### Computed minimum direct gaps across crystals with the antifluorite structure

This table holds calculated minimum direct gaps for 6 crystals with the antifluorite structure. The method was HSE06, and the program was VASP 6.6.1. Before these calculations, the geometries were relaxed with LDA. Mean atomic mass comes from the formula, not from the calculations.

| crystal | minimum direct gap (eV) | mean atomic mass (u) |
|---|---|---|
| Li2Se | 4.7 | 31 |
| Na2Se | 3.2 | 42 |
| Na2Te | 3.0 | 58 |
| K2Te | 3.2 | 69 |
| Rb2Te | 3.2 | 100 |
| Cs2Te | 3.4 | 131 |

The minimum direct gap gives no useful guide to the mean atomic mass for these crystals. The minimum direct gap spans from 3.0 eV for Na2Te to 4.7 eV for Li2Se.